**Computed surface energy, mean nearest-neighbour distance, density of states near the Fermi level and work function for films with (11-20) faces**

The 19 films with (11-20) faces in the table below were calculated with r2SCAN in VASP, and for each we give the surface energy, mean nearest-neighbour distance, density of states near the Fermi level and work function.

| crystal | crystal structure | film | surface energy (J/m²) | mean nearest-neighbour distance (Å) | DOS within 0.2 eV of the Fermi level (states/eV per atom) | work function (eV) |
|---|---|---|---|---|---|---|
| Ba2N(11-20) | R-3m | 9.9 Å | 0.33 | 2.534 | 0.418 | 2.149 |
| CdSnAs2(11-20) | R-3m | 8.0 Å | 0.52 | 2.702 | 0.417 | 4.789 |
| SrHfB2C2(11-20) | P-3m1 | 8.9 Å | 0.94 | 1.976 | 0.298 | 2.425 |
| Si2GeSnC2(11-20) | P3m1 | 5.2 Å | 1.04 | 1.951 | 0.295 | 4.784 |
| LiMoC2(11-20) | R-3m | 9.2 Å | 1.04 | 1.994 | 0.379 | 4.601 |
| Ag3Pd(11-20) | P-6m2 | 4.2 Å | 1.23 | 2.763 | 0.418 | 4.314 |
| Al3CuPt(11-20) | P3m1 | 6.3 Å | 1.36 | 2.483 | 0.312 | 4.680 |
| Y2C(11-20) | R-3m | 10.7 Å | 1.39 | 2.342 | 0.816 | 2.767 |
| TiAl2Co(11-20) | R3m | 4.3 Å | 1.54 | 2.405 | 0.870 | 3.911 |
| AgRu(11-20) | R-3m | 6.8 Å | 1.57 | 2.593 | 1.099 | 4.390 |
| HfSe(11-20) | WC type | 8.7 Å | 1.59 | 2.665 | 0.502 | 3.534 |
| ZrTi2(11-20) | P-6m2 | 11.7 Å | 2.05 | 2.770 | 1.404 | 4.311 |
| NbVCO(11-20) | R3m | 9.1 Å | 2.46 | 2.010 | 0.576 | 3.676 |
| Nb2PC(11-20) | P6_3/mmc | 6.5 Å | 2.54 | 2.231 | 0.509 | 4.158 |
| ZrHf2CN(11-20) | R3m | 6.5 Å | 2.71 | 2.115 | 0.756 | 3.386 |
| NbAlN2(11-20) | R-3m | 5.8 Å | 2.92 | 1.965 | 0.333 | 3.609 |
| TiAlN2(11-20) | R-3m | 5.8 Å | 3.03 | 1.962 | 0.395 | 4.063 |
| ZrVC2(11-20) | R-3m | 4.7 Å | 3.11 | 2.078 | 0.470 | 3.823 |
| ZrB2(11-20) | P6/mmm | 6.3 Å | 3.50 | 2.001 | 0.357 | 3.957 |

Of all the entries, CdSnAs2(11-20) reaches the largest work function (4.789 eV), while Ba2N(11-20) has the smallest work function (2.149 eV). The work function and the density of states near the Fermi level do not appear to be related in any systematic way here. For Ag3Pd(11-20) and AgRu(11-20) the work function is nearly the same, 4.314 eV and 4.390 eV, whereas the density of states near the Fermi level differs clearly: 0.418 states/eV per atom for Ag3Pd(11-20) and 1.099 states/eV per atom for AgRu(11-20).